**Point defects in crystals that contain tantalum: defect formation energy and outward shift of the neighbours**

For 9 point defects in crystals that contain tantalum we calculated the defect formation energy and outward shift of the neighbours with PET-OMAD-S in UPET 0.3.1. The values are set out in the following table.

```
crystal,crystal structure,defect,defect formation energy (eV),mean outward shift of neighbours (Å)
ScTaC2,P6_3/mmc,"Ta-on-Sc antisite, cell of 32 atoms",-1.259,-0.073
TaNbC2,Pmma,"Nb-on-Ta antisite, cell of 32 atoms",0.087,0.007
TiTaRu2,P4/mmm,"Ta-on-Ru antisite, cell of 32 atoms",0.817,0.019
TaSiC2,P6_3mc,"Si-on-C antisite (next to 1 Si and 3 Ta), cell of 32 atoms",2.712,0.323
HfTaN2,P-6m2,"N vacancy, cell of 35 atoms",2.740,-0.009
Ta,bcc,"Ta vacancy, cell of 31 atoms",2.958,-0.100
Ta3SnS6,P6_3/mcm,"Sn-on-S antisite, cell of 40 atoms",3.008,0.059
TaWC,P3m1,"Ta vacancy, cell of 26 atoms",3.982,-0.001
Ba2LaTaCu2O8,P4/mmm,"Ba vacancy, cell of 27 atoms",7.546,0.050
```

No clear trend links outward shift of the neighbours with defect formation energy across these crystals. For outward shift of the neighbours, the extremes are the Si-on-C antisite in TaSiC2 at 0.323 Å and the Ta vacancy in Ta at -0.100 Å, the former being the largest and the latter the smallest in the table.

Only neutral defects are considered. Their energies assume exchange of atoms with the pure elements.